Crystals of space group P-6m2 that contain nitrogen: computed volume per atom, minimum direct gap and effective hole mass

Below are the volume per atom, minimum direct gap and effective hole mass of 8 crystals of space group P-6m2 that contain nitrogen. These were computed, not measured. We used PBEsol as run in VASP.

\begin{tabular}{lrrr}
\hline
crystal & volume per atom (Å³) & minimum direct gap (eV) & hole mass (mₑ) \\
\hline
Sc5Al3N8 & 12.0 & 1.93 & 0.383 \\
Y7GaN8 & 16.2 & 1.06 & 0.318 \\
Al2GaInN4 & 11.6 & 1.70 & 0.592 \\
Sc2TiN2O2 & 11.6 & 1.37 & 0.413 \\
YAlN2 & 13.8 & 0.41 & 0.208 \\
ScAlN2 & 11.6 & 1.75 & 0.379 \\
Y5GaN6 & 16.0 & 0.98 & 0.307 \\
Sc5AlN6 & 12.7 & 1.37 & 0.356 \\
\hline
\end{tabular}

A larger minimum direct gap generally went with a larger effective hole mass. This was a tendency, not a strict rule. Compare Sc5Al3N8 with Al2GaInN4. The minimum direct gap of Sc5Al3N8 was 1.93 eV, that of Al2GaInN4 was 1.70 eV. The effective hole mass came to 0.383 mₑ and 0.592 mₑ. So the effective hole mass of Sc5Al3N8 was smaller, against the tendency.

Another case went against the trend. We compared ScAlN2 with Sc2TiN2O2. The minimum direct gap was larger for ScAlN2 (1.75 eV against 1.37 eV). The effective hole mass of ScAlN2 was smaller than that of Sc2TiN2O2, though (0.379 mₑ against 0.413 mₑ). Of all the crystals, Sc5Al3N8 reached the largest minimum direct gap: 1.93 eV. YAlN2 had the smallest minimum direct gap: 0.41 eV.